For 12 hydrogen interstitials, the table gives defect formation energy and maximum shift of a host atom. The values come from MACE-MPA-0 calculations run in MACE 0.3.16.

```
crystal,crystal structure,defect,defect formation energy (eV),max. shift of a host atom (Å)
ZrAl6W,C2/m,"H interstitial, +1% biaxial strain in the (001) plane, cell of 25 atoms",0.281,0.08
Fe2B,I4/mcm,"H interstitial, cell of 25 atoms",0.589,0.08
ZrTi2N3,P-3m1,"H interstitial, cell of 25 atoms",1.285,0.11
MgTi4O8,R-3m,"H interstitial, cell of 27 atoms",0.158,0.13
AlN,zinc blende,"H interstitial, cell of 55 atoms",1.696,0.14
IrO2,P4_2/mnm,"H interstitial, cell of 25 atoms",-0.216,0.27
ZrO2,P2_1/c,"H interstitial, cell of 25 atoms",0.283,0.27
LiMgN,Pnma,"H interstitial, cell of 25 atoms",0.141,0.30
LiLa4AuO8,Cmmm,"H interstitial, cell of 29 atoms",-0.045,0.33
ZrHfO4,I4_1/a,"H interstitial, cell of 25 atoms",0.691,0.48
Ga6AsP5,P3m1,"H interstitial, cell of 49 atoms",1.224,0.69
Li2SiO3,Cmc2_1,"H interstitial, cell of 37 atoms",0.887,0.73
```

- No clear trend links defect formation energy to maximum shift of a host atom in this set.
- At the top of the range in defect formation energy stands the H interstitial in AlN with 1.696 eV. At the bottom stands the H interstitial in IrO2 with −0.216 eV.
- For the 3 entries that contain nitrogen, the mean defect formation energy comes to 1.041 eV, while the rest come to 0.428 eV.

The energies assume neutral defects and atoms exchanged with the pure elements.